For 13 crystals of space group P3m1 that contain oxygen, the maximum zone-centre phonon frequency without LO shift, minimum optical phonon frequency and density given here were calculated with PET-OMat-S, using UPET.

\begin{tabular}{lrrr}
\hline
crystal & max. phonon at Γ, no LO shift (cm⁻¹) & min. optical phonon at Γ (cm⁻¹) & density (g/cm³) \\
\hline
ZrSi2GeO8 & 1183.4 & -125.48 & 2.257 \\
Si2GeSnO8 & 1179.4 & -168.19 & 2.488 \\
Mg4TiSiO8 & 893.9 & 124.41 & 3.175 \\
Mg2CdCo3O6 & 579.1 & 68.12 & 5.776 \\
MgCu3O4 & 564.3 & 54.81 & 4.917 \\
CaZn3Cd2O6 & 558.9 & 17.42 & 5.208 \\
CdCo2O3 & 549.2 & 45.40 & 5.612 \\
Zn5CoO6 & 531.0 & 50.40 & 5.380 \\
ZnCd2CuO4 & 520.6 & 33.86 & 6.010 \\
MgSnO2 & 517.7 & 90.19 & 4.538 \\
MgZnO2 & 516.4 & 131.73 & 4.104 \\
Mg2CdCu3O6 & 496.6 & -186.46 & 6.035 \\
LaAgSO & 268.2 & 15.27 & 5.486 \\
\hline
\end{tabular}

Within this table, the minimum optical phonon frequency and the density show no clear relation to each other. Among the crystals listed, MgZnO2 has the highest minimum optical phonon frequency, at 131.73 cm⁻¹, and Mg2CdCu3O6 the lowest, at −186.46 cm⁻¹.

The phonon frequencies are listed in the table. By convention, an imaginary frequency is given as a negative number, and any such frequency shows that the structure is unstable in this form.